# Density of states near the Fermi level, density, lattice parameter a and Fermi velocity of crystals with the rock-salt structure, calculated values

For this sheet I ran MS2 calculations in VASP 6.6.1 on 8 crystals with the rock-salt structure. The table gives the resulting density of states near the Fermi level, density, lattice parameter a and Fermi velocity.

| crystal | DOS within 0.2 eV of the Fermi level (states/eV per atom) | density (g/cm³) | a (Å) | mean Fermi velocity (×10⁵ m/s) |
|---|---|---|---|---|
| HfN | 0.3 | 14.1 | 4.50 | 11.07 |
| HgO | 0.4 | 12.5 | 4.86 | 3.17 |
| TiN | 0.4 | 5.4 | 4.23 | 7.35 |
| ThN | 0.5 | 12.1 | 5.13 | 7.49 |
| LaS | 0.5 | 5.7 | 5.85 | 7.51 |
| LaSe | 0.6 | 6.5 | 6.06 | 7.12 |
| TaGe | 0.6 | 12.1 | 5.18 | 6.11 |
| LaTe | 0.6 | 6.7 | 6.43 | 7.06 |

In this table LaTe has the largest lattice parameter a, 6.43 Å, and TiN the smallest, 4.23 Å. In most cases, the crystal with the larger lattice parameter a also has the higher density of states near the Fermi level. The tendency does not hold for HfN and TiN: although the lattice parameter a of HfN (4.50 Å) is larger than that of TiN (4.23 Å), the density of states near the Fermi level of HfN (0.3 states/eV per atom) is lower than that of TiN (0.4 states/eV per atom).